We calculated the elastic constant C44, transverse speed of sound and mean nearest-neighbour distance of 12 crystals of space group P3m1. The method was SevenNet-l3i5, and the program was SevenNet.

```json
[
  {"crystal": "Ta2NbCN2", "C44 (GPa)": 135, "transverse speed of sound (km/s)": 3.61, "mean nearest-neighbour distance (Å)": 2.2421},
  {"crystal": "Ta2VCN2", "C44 (GPa)": 110, "transverse speed of sound (km/s)": 3.37, "mean nearest-neighbour distance (Å)": 2.1661},
  {"crystal": "Ta2WCN2", "C44 (GPa)": 154, "transverse speed of sound (km/s)": 3.26, "mean nearest-neighbour distance (Å)": 2.1930},
  {"crystal": "Si11Pb", "C44 (GPa)": 26, "transverse speed of sound (km/s)": 3.15, "mean nearest-neighbour distance (Å)": 2.4055},
  {"crystal": "ZrHfCrN3", "C44 (GPa)": 82, "transverse speed of sound (km/s)": 2.56, "mean nearest-neighbour distance (Å)": 2.1708},
  {"crystal": "CoCuPt", "C44 (GPa)": 56, "transverse speed of sound (km/s)": 2.24, "mean nearest-neighbour distance (Å)": 2.5379},
  {"crystal": "Cd4SeS3", "C44 (GPa)": 13, "transverse speed of sound (km/s)": 1.78, "mean nearest-neighbour distance (Å)": 2.5877},
  {"crystal": "Zn5HgTe6", "C44 (GPa)": 15, "transverse speed of sound (km/s)": 1.73, "mean nearest-neighbour distance (Å)": 2.6938},
  {"crystal": "Cd4TeSeS2", "C44 (GPa)": 12, "transverse speed of sound (km/s)": 1.63, "mean nearest-neighbour distance (Å)": 2.6232},
  {"crystal": "CdHgTeS", "C44 (GPa)": 10, "transverse speed of sound (km/s)": 1.30, "mean nearest-neighbour distance (Å)": 2.6453},
  {"crystal": "Hg4TeSe3", "C44 (GPa)": 10, "transverse speed of sound (km/s)": 1.19, "mean nearest-neighbour distance (Å)": 2.7360},
  {"crystal": "InAu2Pd", "C44 (GPa)": 32, "transverse speed of sound (km/s)": 1.13, "mean nearest-neighbour distance (Å)": 2.8277}
]
```

The mean elastic constant C44 is 133 GPa for the 3 crystals that contain carbon, and 28 GPa for the rest. As a rule, the elastic constant C44 is higher where the transverse speed of sound is higher. The rule does not always hold. InAu2Pd and Cd4SeS3 are a counterexample. With 1.78 km/s against 1.13 km/s, Cd4SeS3 has the higher transverse speed of sound. But its elastic constant C44 is lower: 13 GPa, against 32 GPa for InAu2Pd.